## Crystals that contain lead: volumes per atom

For 16 crystals that contain lead, we calculated volumes per atom with r2SCAN in VASP 6.6.1. The results are in the table. The column with mean atomic mass needs no calculation. The formula fixes it.

| crystal | mean atomic mass (u) | volume per atom (Å³) |
|---|---|---|
| SrPbH4 (F-43m) | 50 | 13.8 |
| TiPbO4 (I4_1/a) | 53 | 11.6 |
| NaPbF3 (cubic perovskite) | 57 | 21.7 |
| PbO2 (fluorite) | 80 | 12.6 |
| PbF2 (fluorite) | 82 | 17.3 |
| Ca3Pb (Cu3Au type) | 82 | 32.2 |
| PbO (zinc blende) | 112 | 22.0 |
| PbS (R3m) | 120 | 26.7 |
| PbS (zinc blende) | 120 | 36.0 |
| PbSe2 (P6_322) | 122 | 47.4 |
| Pb5Bi2Te2S6 (P-3m1) | 127 | 28.4 |
| PbSe (P4/mmm) | 143 | 26.8 |
| PbSe (CsCl type) | 143 | 26.8 |
| PbSe (zinc blende) | 143 | 40.1 |
| PbSe (P6_3/mmc) | 143 | 36.0 |
| PbTe (NiAs type) | 167 | 35.4 |

The largest volume per atom is found for PbSe2 (47.4 Å³), the smallest volume per atom for TiPbO4 (11.6 Å³). The mean atomic mass and the volume per atom mostly go together: a higher mean atomic mass usually means a larger volume per atom.

PbSe (P4/mmm) and PbS (zinc blende) break the trend. With 143 u, the mean atomic mass of PbSe (P4/mmm) is higher than the 120 u of PbS (zinc blende). The volume per atom of PbSe (P4/mmm) is smaller, though: 26.8 Å³ against 36.0 Å³. This also happens for PbTe and PbSe2. PbTe has the higher mean atomic mass, 167 u compared with 122 u. Still, the volume per atom of PbTe is smaller, 35.4 Å³ compared with 47.4 Å³. Compare PbS (R3m) and PbSe2. Their mean atomic mass is almost the same, 120 u and 122 u, but the volume per atom differs: 26.7 Å³ against 47.4 Å³.